## Mean nearest-neighbour distance, layer spacing and minimum direct gap across a set of sheets that contain tellurium

Each row of the table is one of 14 sheets that contain tellurium, and the columns give the mean nearest-neighbour distance, layer spacing and minimum direct gap. These values were obtained by calculation with PBE+D3(BJ) in the unnamed code.

```
crystal                         form  mean nearest-neighbour distance (Å)  layer spacing (Å)  minimum direct gap (eV)
BiSb3Te4Se2                 3 layers                               2.9846             9.8595                    0.296
Sb4Te2SeS3                  2 layers                               2.7801             9.5195                    0.457
As2Te3                      4 layers                               2.7446             7.0020                    0.500
Sb4Te4SeS                   2 layers                               2.8399             9.9224                    0.511
Bi2Sb2Te5S                  2 layers                               2.9364            10.0445                    0.512
In2TeSe                     3 layers                               2.7544             8.4810                    0.598
Bi2Te3                      2 layers                               3.0970            10.1706                    0.602
Mo3TeSeS4                   3 layers                               2.4448             6.3539                    0.745
In4TeSeS2                   3 layers                               2.5964             8.4044                    0.876
Al2GaInTeSe3                4 layers                               2.4970             8.2566                    0.992
GaInTeS       turned 180°, S over Ga                               2.5998             8.2071                    1.015
In6TeSe2S3                  2 layers                               2.6175             8.3061                    1.119
Ga3In3TeSe5                 2 layers                               2.5396             8.2184                    1.184
MoTeSe                      4 layers                               2.5970             6.5634                    1.304
```

There is a tendency here, though not a strict law. A larger minimum direct gap generally goes with a smaller mean nearest-neighbour distance. Not every pair follows this rule. Bi2Te3 has a larger minimum direct gap than Sb4Te2SeS3 (0.602 eV against 0.457 eV), yet its mean nearest-neighbour distance is larger: 3.0970 Å against 2.7801 Å.